The density and volume per atom of crystals that contain tellurium

Using UPET and the PET-OMAD-S+D3(BJ) method, we computed the density and volume per atom for 11 crystals that contain tellurium, and the table gathers them in one place.

```
crystal        structure  density (g/cm³)  volume per atom (Å³)
Mg3Te2Se            P3m1             3.80                29.640
Cd2TeS             P-4m2             5.66                28.218
KLaMgTeO6          F-43m             5.66                12.492
ZnCd3TeSe2S           Pm             5.70                26.245
Sc2GeTe3Se          Imm2             5.84                25.371
ZnCdTeSe            P3m1             5.89                27.076
Cd3Te2Se          P6_3mc             5.99                31.006
ZnGa2Te4             I-4             6.06                28.012
Zn5PbTe3Se3         P3m1             6.10                26.154
Zn4PbTe5             R3m             6.17                29.782
Bi2Sb2Te2Se3S         Cm             7.34                26.809
```

- Of all the crystals in the table, Bi2Sb2Te2Se3S has the highest density, at 7.34 g/cm³, and Mg3Te2Se has the lowest, at 3.80 g/cm³.
- In this table, the density and the volume per atom show no clear relation to each other.
- The relation behind all of this is straightforward: density is mean atomic mass divided by volume per atom. If mass is expressed in u and volume in Å³, multiplying by 1.6605 gives g/cm³.
- KLaMgTeO6 and ZnCd3TeSe2S are a near match in density (5.66 g/cm³ and 5.70 g/cm³) but not in volume per atom, which is 12.492 Å³ for KLaMgTeO6 and 26.245 Å³ for ZnCd3TeSe2S.